**Crystals of three elements: calculated densities of states near the Fermi level**

Using GPAW at the r2SCAN level, I obtained the densities of states near the Fermi level for 8 crystals of three elements, as tabulated below. All structures were relaxed with PBE prior to the calculations reported here. The mean atomic mass in the table is not a result of the calculations but follows directly from each formula.

```
crystal           mean atomic mass (u)  DOS within 0.2 eV of the Fermi level (states/eV per atom)
Sr2PH (P4/mmm)                   51.81                                                       0.03
BP2N (Pmm2)                      21.69                                                       0.19
W3SiGe5 (Fmm2)                  104.75                                                       0.19
GaBBi2 (P3m1)                   124.62                                                       0.19
Na2NiAs2 (Cmcm)                  50.90                                                       0.19
Al2PtIr (P4/mmm)                110.32                                                       0.23
CuAgO2 (C2/m)                    50.85                                                       0.25
TiCrTe2 (P-3m1)                  88.77                                                       0.80
```

In these data, knowing the density of states near the Fermi level of a crystal says little about its mean atomic mass. I find the highest density of states near the Fermi level for TiCrTe2 and the lowest for Sr2PH, at 0.80 states/eV per atom and 0.03 states/eV per atom respectively.